# Crystals of space group I4_1/amd and their densities of states near the Fermi level

Calculations with PBE in FLEUR provided the densities of states near the Fermi level for the 10 crystals of space group I4_1/amd in the following table. The crystal structures were relaxed with PBEsol before these calculations. The mean atomic mass is not a result of the calculations but follows directly from the formula.

| crystal | mean atomic mass (u) | DOS within 0.2 eV of the Fermi level (states/eV per atom) |
|---|---|---|
| ScAlAs2 | 55 | 0.19 |
| ZrHfN2 | 74 | 0.30 |
| MoB | 53 | 0.34 |
| AlAg | 67 | 0.35 |
| Sn2P | 89 | 0.37 |
| Ta2N | 125 | 0.39 |
| LaSi2 | 65 | 0.51 |
| NbMoN2 | 54 | 0.59 |
| NbRuN2 | 55 | 0.64 |
| TiAg | 78 | 0.93 |

Among these crystals, the highest density of states near the Fermi level belongs to TiAg, at 0.93 states/eV per atom, and the lowest to ScAlAs2, at 0.19 states/eV per atom. In this set of crystals, the density of states near the Fermi level does not follow the mean atomic mass in any clear way. For ScAlAs2 and NbMoN2, the mean atomic mass is nearly identical (55 u, 54 u), while the density of states near the Fermi level is 0.19 states/eV per atom and 0.59 states/eV per atom respectively.